**Computed density and volume per atom of elemental crystals**

The density and volume per atom in the following table are calculated values. They were obtained with revPBE in VASP 6.6.1 for 12 elemental crystals.

| crystal | structure | density (g/cm³) | volume per atom (Å³) |
|---|---|---|---|
| Na | C2/c | 1.0 | 39.5 |
| B | P6_3/mmc | 2.3 | 8.0 |
| C | fcc | 2.7 | 7.4 |
| P | bcc | 3.6 | 14.3 |
| Ti | hcp | 4.5 | 17.8 |
| Ge | P4/mmm | 4.9 | 24.7 |
| In | P6_3/mmc | 6.7 | 28.4 |
| Cd | P6_3/mmc | 7.8 | 24.0 |
| Co | P6_3/mmc | 9.3 | 10.5 |
| Ag | Pm-3n | 9.4 | 19.0 |
| Ir | P6_3/mmc | 21.7 | 14.7 |
| Ir | fcc | 21.8 | 14.7 |

With 39.5 Å³, the volume per atom of Na is the largest in this table. The volume per atom of C, 7.4 Å³, is the smallest. The volume per atom does not follow the density in any clear way here. The density follows from two numbers: the mean atomic mass in u and the volume per atom in Å³. Their ratio, times 1.6605, is the density in g/cm³.